For 12 crystals of space group P6_3mc, the density and volume per atom were computed with PBE in the unnamed plane-wave code, and the results appear in the table. No calculation was needed for the mean atomic mass, which followed from each formula.

```json
[
  {"crystal": "BiAs", "density (g/cm³)": 6.78, "volume per atom (Å³)": 34.8, "mean atomic mass (u)": 141.95},
  {"crystal": "Zn2CdTe3", "density (g/cm³)": 5.46, "volume per atom (Å³)": 31.7, "mean atomic mass (u)": 104.33},
  {"crystal": "CaPtSe2", "density (g/cm³)": 7.28, "volume per atom (Å³)": 22.4, "mean atomic mass (u)": 98.28},
  {"crystal": "LiW", "density (g/cm³)": 12.40, "volume per atom (Å³)": 12.8, "mean atomic mass (u)": 95.39},
  {"crystal": "Sr", "density (g/cm³)": 2.65, "volume per atom (Å³)": 54.8, "mean atomic mass (u)": 87.62},
  {"crystal": "Cd3SeS2", "density (g/cm³)": 4.88, "volume per atom (Å³)": 27.2, "mean atomic mass (u)": 80.05},
  {"crystal": "HfAl2N3", "density (g/cm³)": 6.23, "volume per atom (Å³)": 12.2, "mean atomic mass (u)": 45.75},
  {"crystal": "B2Se", "density (g/cm³)": 3.80, "volume per atom (Å³)": 14.7, "mean atomic mass (u)": 33.53},
  {"crystal": "ZrAl2N3", "density (g/cm³)": 4.20, "volume per atom (Å³)": 12.3, "mean atomic mass (u)": 31.20},
  {"crystal": "NaFeN", "density (g/cm³)": 4.00, "volume per atom (Å³)": 12.8, "mean atomic mass (u)": 30.95},
  {"crystal": "AlP2", "density (g/cm³)": 3.04, "volume per atom (Å³)": 16.2, "mean atomic mass (u)": 29.64},
  {"crystal": "TiAl2N3", "density (g/cm³)": 3.54, "volume per atom (Å³)": 11.2, "mean atomic mass (u)": 23.98}
]
```

The largest volume per atom belonged to Sr (54.8 Å³), the smallest to TiAl2N3 (11.2 Å³). The mean atomic mass and the volume per atom tended to go up together in this table. One exception was HfAl2N3 compared with AlP2. Its mean atomic mass was higher, at 45.75 u versus 29.64 u, but its volume per atom, at 12.2 Å³, was smaller than the 16.2 Å³ of AlP2. Down the group, the volume per atom followed no single direction, as the series TiAl2N3 11.2 Å³, ZrAl2N3 12.3 Å³, HfAl2N3 12.2 Å³ shows. The 4 crystals that contain nitrogen had a mean volume per atom of 12.1 Å³, the rest one of 26.8 Å³.